Calculated ionisation energy, minimum direct gap and electron affinity for films with (11-20) faces

We calculate the ionisation energy, minimum direct gap and electron affinity of 9 films with (11-20) faces with PBE0@PBE, running GPAW, and collect the results in this table. The crystal structures come from an earlier relaxation with LDA.

| crystal | crystal structure | film | ionisation energy (eV) | minimum direct gap (eV) | electron affinity (eV) |
|---|---|---|---|---|---|
| Si3Ge(11-20) | P3m1 | 7.7 Å, H-capped | 5.5 | 3.32 | 2.594 |
| NaAlSeS(11-20) | R3m | 12.6 Å | 5.9 | 3.71 | 2.196 |
| Zn2CdTe3(11-20) | P3m1 | 6.5 Å | 6.1 | 3.26 | 3.162 |
| Cs2ICl(11-20) | R-3m | 10.0 Å | 6.2 | 5.41 | 0.803 |
| SnC(11-20) | wurtzite | 3.5 Å, H-capped | 6.4 | 5.68 | 0.999 |
| InAlN2(11-20) | P3m1 | 8.2 Å | 6.4 | 2.84 | 3.614 |
| Mg3ZnO4(11-20) | P3m1 | 4.8 Å | 7.1 | 4.82 | 2.297 |
| NaNbO3(11-20) | R3c | 5.4 Å | 7.2 | 6.00 | 1.204 |
| Mg2ZnCdO4(11-20) | P3m1 | 4.9 Å | 7.3 | 4.18 | 3.068 |

In most cases, a crystal whose minimum direct gap is larger has a smaller electron affinity. NaNbO3(11-20) breaks the pattern relative to Cs2ICl(11-20). Its minimum direct gap is larger (6.00 eV against 5.41 eV), while its electron affinity is larger (1.204 eV against 0.803 eV).

At 3.614 eV, the electron affinity of InAlN2(11-20) is the largest in the table. Cs2ICl(11-20) sits at the other end with 0.803 eV. The mean electron affinity is 2.842 eV among the 3 crystals that contain zinc and 1.902 eV among the others.